### Densities of states near the Fermi level for crystals that contain nitrogen

Here are densities of states near the Fermi level for 11 crystals that contain nitrogen. The calculations used PBE and were carried out in Quantum ESPRESSO. The column of mean atomic mass comes from the chemical formula alone.

```json
[
  {"crystal": "Ga4PN3 (P3m1)", "mean atomic mass (u)": 44.0, "DOS within 0.2 eV of the Fermi level (states/eV per atom)": 0.06},
  {"crystal": "TaWCN (Pmm2)", "mean atomic mass (u)": 97.7, "DOS within 0.2 eV of the Fermi level (states/eV per atom)": 0.09},
  {"crystal": "Mg2InN (Cmcm)", "mean atomic mass (u)": 44.4, "DOS within 0.2 eV of the Fermi level (states/eV per atom)": 0.16},
  {"crystal": "Nb3AlCN3 (Pmm2)", "mean atomic mass (u)": 45.0, "DOS within 0.2 eV of the Fermi level (states/eV per atom)": 0.35},
  {"crystal": "Ta2W3N5 (P-6m2)", "mean atomic mass (u)": 98.3, "DOS within 0.2 eV of the Fermi level (states/eV per atom)": 0.35},
  {"crystal": "Nb4CN3 (Pmm2)", "mean atomic mass (u)": 53.2, "DOS within 0.2 eV of the Fermi level (states/eV per atom)": 0.39},
  {"crystal": "Ti3AlN4 (C2/m)", "mean atomic mass (u)": 28.3, "DOS within 0.2 eV of the Fermi level (states/eV per atom)": 0.40},
  {"crystal": "ZrTi3TaN5 (I4mm)", "mean atomic mass (u)": 48.6, "DOS within 0.2 eV of the Fermi level (states/eV per atom)": 0.40},
  {"crystal": "ZrTi3NbN5 (I4mm)", "mean atomic mass (u)": 39.8, "DOS within 0.2 eV of the Fermi level (states/eV per atom)": 0.41},
  {"crystal": "Hf3MoN2 (Amm2)", "mean atomic mass (u)": 109.9, "DOS within 0.2 eV of the Fermi level (states/eV per atom)": 0.48},
  {"crystal": "Mn3NiN (Pm-3m)", "mean atomic mass (u)": 47.5, "DOS within 0.2 eV of the Fermi level (states/eV per atom)": 1.27}
]
```

The density of states near the Fermi level ranges from 0.06 states/eV per atom for Ga4PN3 to 1.27 states/eV per atom for Mn3NiN. The mean atomic mass does not follow the density of states near the Fermi level in any clear way here.